**Calculated maximum gap near the Fermi level, maximum atomic spin moment and defect formation energy for point defects in crystals that contain chlorine**

For 9 point defects in crystals that contain chlorine, the maximum gap near the Fermi level, maximum atomic spin moment and defect formation energy were calculated with rev-vdW-DF2 using VASP 6.6.1, and the results are given below.

| crystal | crystal structure | defect | max. gap near the Fermi level (eV) | max. spin moment of an atom (μB) | defect formation energy (eV) |
|---|---|---|---|---|---|
| Ag2ReCl6 | R-3 | Ag vacancy, cell of 35 atoms | 0.378 | 2.1 | 0.3 |
| CrClO | Pmmn | O interstitial, cell of 25 atoms | 0.679 | 2.8 | 0.4 |
| BiSCl | Pnma | Bi vacancy, cell of 23 atoms | 0.796 | 0.2 | 3.1 |
| CrCl3 | R-3 | Cr vacancy, cell of 31 atoms | 1.198 | 2.8 | -0.2 |
| Tl4CdCl4O | I4/mmm | Tl vacancy, cell of 29 atoms | 2.401 | 0.2 | 1.8 |
| Mg3ICl5 | P31m | Cl interstitial, cell of 28 atoms | 3.583 | 0.4 | 1.5 |
| ScAlCl6 | R3 | Cl vacancy (site 2 of 2), cell of 31 atoms | 3.790 | 0.3 | 4.1 |
| MgCl2 | CdI2 type | Mg vacancy, cell of 26 atoms | 5.334 | 0.2 | 1.7 |
| BeCl2 | Ibam | Be vacancy, cell of 29 atoms | 5.888 | 0.4 | 6.2 |

At 5.888 eV, the Be vacancy in BeCl2 showed the largest maximum gap near the Fermi level of the table. The Ag vacancy in Ag2ReCl6 showed the smallest maximum gap near the Fermi level, at 0.378 eV. A larger maximum gap near the Fermi level generally went together with a higher defect formation energy. One exception was the Cl interstitial in Mg3ICl5: its maximum gap near the Fermi level was larger than that of the Bi vacancy in BiSCl (3.583 eV against 0.796 eV), yet its defect formation energy was lower (1.5 eV against 3.1 eV). The Cr vacancy in CrCl3 also departed from the tendency when compared with the O interstitial in CrClO. Its maximum gap near the Fermi level was larger (1.198 eV against 0.679 eV), but its defect formation energy was lower (-0.2 eV against 0.4 eV).

Each defect was neutral, and its energy was calculated for atoms exchanged with the pure elements.